This table holds calculated volume per atom, bulk modulus and formation energy for 17 crystals of three elements. The method is SevenNet-0+D3(BJ), and the program is SevenNet.

| crystal | structure | volume per atom (Å³) | bulk modulus (GPa) | formation energy (eV/atom) |
|---|---|---|---|---|
| Mo2TeSe3 | P-3m1 | 21.2 | 59.3 | −0.622 |
| Cs3RbH4 | Pm-3m | 30.2 | 15.6 | −0.261 |
| Al2InN3 | Immm | 9.8 | 197.0 | −0.734 |
| TiPdGe | half-Heusler | 17.0 | 141.0 | −0.652 |
| Ga5As4P | R3m | 22.3 | 67.2 | −0.327 |
| TiSiO4 | I4_1md | 9.1 | 270.5 | −2.861 |
| Cd2HgF6 | C2/c | 13.8 | 85.1 | −1.922 |
| ScIn3O6 | R3 | 12.7 | 160.5 | −2.156 |
| ZnSnO2 | I4mm | 16.0 | 85.1 | −1.294 |
| SiCO4 | C222_1 | 10.2 | 53.2 | −1.887 |
| ZrHfI8 | P2 | 38.3 | 12.1 | −1.274 |
| CsRb3H4 | Pm-3m | 28.2 | 14.7 | −0.256 |
| Hg4TeSe3 | P3m1 | 31.0 | 44.9 | −0.158 |
| Bi2Te2Se | Cm | 32.0 | 36.1 | −0.297 |
| BaSeS | Cc | 30.9 | 33.0 | −1.514 |
| ThCaBr6 | Pmma | 28.8 | 26.0 | −2.111 |
| ZrGeO4 | Cmmm | 11.3 | 204.8 | −2.506 |

As bulk modulus rises, volume per atom mostly falls. TiPdGe and SiCO4 break the pattern. The bulk modulus of TiPdGe is higher (141.0 GPa against 53.2 GPa), but its volume per atom is larger (17.0 Å³ against 10.2 Å³). For the 5 crystals that contain oxygen, the mean bulk modulus comes to 154.8 GPa. The remaining crystals give 61.0 GPa. The bulk modulus is highest for TiSiO4, at 270.5 GPa, and lowest for ZrHfI8, at 12.1 GPa.